Listed are 13 crystals of space group R3. For each, density of states near the Fermi level and density were calculated with PBEsol, using SIESTA.

| crystal | DOS within 0.2 eV of the Fermi level (states/eV per atom) | density (g/cm³) |
|---|---|---|
| ScFe2RuO6 | 0.39 | 5.646 |
| Al4NiCu3 | 0.26 | 5.749 |
| InCuGe2O6 | 0.52 | 6.349 |
| Co3NiSi4 | 0.39 | 6.724 |
| InCuSn2O6 | 0.75 | 6.801 |
| Ni4Si3Ge | 0.35 | 7.037 |
| Co3PdSi4 | 0.42 | 7.192 |
| Al4Ni3Pt | 0.25 | 7.803 |
| InNi2BiO6 | 0.49 | 8.304 |
| Ni3PtSi4 | 0.38 | 8.309 |
| Co3PtSi4 | 0.43 | 8.715 |
| AgAu3Sn4 | 0.43 | 11.432 |
| InAu4Sn | 0.29 | 14.312 |

Density: maximum 14.312 g/cm³ for InAu4Sn, minimum 5.646 g/cm³ for ScFe2RuO6. In this table, density does not follow density of states near the Fermi level in any clear way. The 3 crystals that contain tin have a mean density of 10.848 g/cm³. For the others, the mean is 7.183 g/cm³. Series with one element changing down a group: Co3NiSi4 6.724 g/cm³, Co3PdSi4 7.192 g/cm³, Co3PtSi4 8.715 g/cm³. Density rises monotonically.